Calculated gap between filled and empty levels and substitution energy for silver-doped crystals

This table records the calculated gap between filled and empty levels and substitution energy for 9 silver-doped crystals. All calculations were done with r2SCAN in VASP.

```
crystal,crystal structure,defect,gap between filled and empty levels (eV),substitution energy (eV)
Ge3SnTe3Se,Pm,"Ag-doped, cell of 32 atoms",0.000,0.41
Mg2Zn3O5,R3m,"Ag-doped, cell of 30 atoms",0.000,4.14
GaCd2CuS4,I-42m,"Ag-doped, cell of 40 atoms",0.993,0.19
Mg4ZnO5,R-3m,"Ag-doped, cell of 40 atoms",0.000,4.08
Cu2ZnSnS4,I-4,"Ag-doped, cell of 32 atoms",0.000,1.66
MgScGaO4,R3m,"Ag-doped, cell of 28 atoms",0.493,6.90
LiBr,wurtzite,"Ag-doped, cell of 36 atoms",4.629,2.70
LiNbO3,R3c,"Ag-doped, cell of 40 atoms",2.769,4.24
Mg7ZnS8,Cmmm,"Ag-doped, cell of 48 atoms",0.126,4.11
```

In this table, the substitution energy and the gap between filled and empty levels showed no clear relation. A mean gap between filled and empty levels of 0.032 eV was found for the 4 crystals that contain zinc, and one of 1.777 eV for all others.

Defects carried no charge in these calculations. Their energies were referenced to the pure elements, which served as the source and sink of the exchanged atoms.